**Calculated band gap, volume per atom and density for crystals that contain germanium**

For 6 crystals that contain germanium, we calculated the band gap, volume per atom and density with WC, running SIESTA. Here is what came out. The mean atomic mass needs no calculation, since the formula fixes it.

| crystal | band gap (eV) | volume per atom (Å³) | mean atomic mass (u) | density (g/cm³) |
|---|---|---|---|---|
| TaNb3Ge4Sn2Sb2 (I4mm) | 0.000 | 19.08 | 102.59 | 8.9 |
| ZrHfTiGeO8 (Pmmm) | 1.379 | 11.31 | 43.18 | 6.3 |
| Ge6TeSe5 (C2/m) | 0.000 | 23.32 | 79.85 | 5.7 |
| In2SiGeO7 (Cm) | 2.289 | 12.47 | 40.21 | 5.4 |
| Ge5C (P3m1) | 0.000 | 19.65 | 62.53 | 5.3 |
| Zr2TiGeO8 (Pmmm) | 1.349 | 11.41 | 35.91 | 5.2 |

For the 3 crystals that contain oxygen, the band gap comes to 1.672 eV on average, against 0.000 eV for the remaining ones. On the whole, the band gap goes down as the volume per atom goes up, although some crystals may not fit the trend. The trend does not hold for In2SiGeO7 compared with ZrHfTiGeO8. With 12.47 Å³ against 11.31 Å³, In2SiGeO7 has the larger volume per atom, but its band gap of 2.289 eV is larger than that of ZrHfTiGeO8, which is 1.379 eV.

These calculations don't settle whether each crystal can be made. A few of them exist only on paper so far.